For 11 crystals that contain copper, the table reports the mean nearest-neighbour distance and minimum direct gap. All entries come from PBEsol calculations that we run in VASP.

| crystal | structure | mean nearest-neighbour distance (Å) | minimum direct gap (eV) |
|---|---|---|---|
| Ga3InCu4O8 | P-3m1 | 1.891 | 1.1 |
| HfCu2WO6 | R-3 | 1.960 | 0.6 |
| KLi2CuO2 | I4mm | 1.999 | 3.1 |
| Na3Cu2F5 | I4/mmm | 2.093 | 0.9 |
| Cu2S | Pn-3m | 2.111 | 1.4 |
| YCuSO | P-6m2 | 2.137 | 1.5 |
| Cu3PSe2S2 | C2 | 2.206 | 0.5 |
| AlGaCu2S4 | I-4 | 2.273 | 1.3 |
| LiCuBr2 | Pmn2_1 | 2.442 | 1.4 |
| AlGaCu2Te2Se2 | C2 | 2.454 | 0.4 |
| Rb2CuSbBr6 | P-3m1 | 2.912 | 1.5 |

With 2.912 Å, Rb2CuSbBr6 reaches the largest mean nearest-neighbour distance of the set. Ga3InCu4O8 marks the other end with 1.891 Å. Across the table, the mean nearest-neighbour distance gives no clear indication of the minimum direct gap. With almost equal mean nearest-neighbour distance, 1.960 Å for HfCu2WO6 and 1.999 Å for KLi2CuO2, the two crystals still differ clearly in minimum direct gap: 0.6 eV against 3.1 eV.